# Computed maximum gap near the Fermi level and maximum atomic spin moment, point defects in crystals that contain silicon

The data set covers 11 point defects in crystals that contain silicon. Their maximum gap near the Fermi level and maximum atomic spin moment are computed values, from LDA calculations run in VASP 6.6.1. The crystal structures had been relaxed beforehand with r2SCAN, not with the method used for these calculations.

\begin{tabular}{lrrrr}
\hline
crystal & crystal structure & defect & max. gap near the Fermi level (eV) & max. spin moment of an atom (μB) \\
\hline
Cd2SiGeO6 & R3 & Ga-doped, cell of 40 atoms & 1.91 & 0.065 \\
Zr3Si3N8 & R3 & Ge-doped, cell of 28 atoms & 0.63 & 0.112 \\
SrSiO3 & C2/c & In-doped, cell of 30 atoms & 3.64 & 0.141 \\
ZnSiN2 & Pna2\_1 & Sb-doped, cell of 32 atoms & 2.09 & 0.158 \\
In2Si2O7 & Fd-3m & As-doped, cell of 44 atoms & 0.80 & 0.184 \\
K3SiF7 & P4/mbm & F vacancy (3-fold site), cell of 43 atoms & 3.74 & 0.200 \\
MgSiO3 & C2/c & 25\% Sb & 2.50 & 0.208 \\
SiO2 & C2 & H interstitial, cell of 25 atoms & 3.65 & 0.355 \\
SiGeO4 & C222\_1 & N-doped, cell of 24 atoms & 3.09 & 0.545 \\
SiC & R3m & V-doped, cell of 70 atoms & 1.38 & 0.854 \\
Si & diamond & Cr-doped, cell of 54 atoms & 0.22 & 2.195 \\
\hline
\end{tabular}

The F vacancy in K3SiF7 has the largest maximum gap near the Fermi level of all entries, at 3.74 eV. At the other end is Cr-doped Si, with 0.22 eV. Within this table, maximum atomic spin moment and maximum gap near the Fermi level show no clear relationship.